**Lattice parameter a and Fermi velocity of crystals of space group P-3m1 that contain tin**

Below are 11 crystals of space group P-3m1 that contain tin. For each, the table gives lattice parameter a and Fermi velocity as calculated with PBE in Quantum ESPRESSO.

```
crystal  a (Å)  mean Fermi velocity (×10⁵ m/s)
SnP      4.169                             4.6
LiNiSn2  4.138                             7.1
LiAgSn2  4.432                             9.5
LiZnSn2  4.348                             8.9
InAuSn2  4.517                             9.2
CuAuSn2  4.305                            11.0
LiCuSn2  4.226                             9.3
ZnPtSn2  4.395                             8.6
TaSn     4.437                             3.8
TiSn     4.409                             2.6
SiSn     4.251                             4.3
```

CuAuSn2 has the highest Fermi velocity in the table, 11.0 ×10⁵ m/s. TiSn has the lowest Fermi velocity, 2.6 ×10⁵ m/s. No clear trend connects Fermi velocity with lattice parameter a for these crystals.